I ran PBE calculations in Quantum ESPRESSO for 8 crystals that contain tungsten and collected their density of states near the Fermi level, maximum atomic spin moment and degree of spin polarisation near the Fermi level in the table below. Structural relaxation was done separately, with PBEsol, before the calculations reported here.

| crystal | DOS within 0.2 eV of the Fermi level (states/eV per atom) | max. spin moment of an atom (μB) | degree of spin polarisation (%) |
|---|---|---|---|
| Ba2CoWO6 (Fm-3m) | 0.473 | 2.555 | 100 |
| Fe2WB4 (Immm) | 0.491 | 0.655 | 55 |
| Co2W (P-3m1) | 1.318 | 1.294 | 42 |
| TiWO4 (P-4m2) | 1.085 | 0.341 | 33 |
| CoW6Mo (P-6m2) | 1.212 | 0.858 | 20 |
| TiWCN (P3m1) | 0.318 | 0.424 | 12 |
| Co6WMo (P-6m2) | 0.720 | 0.367 | 8 |
| MnWAsP (P3m1) | 0.563 | 1.882 | 2 |

Of all entries, Co2W shows the highest density of states near the Fermi level (1.318 states/eV per atom), while TiWCN shows the lowest density of states near the Fermi level (0.318 states/eV per atom). Within this table, the maximum atomic spin moment does not follow the density of states near the Fermi level in either direction.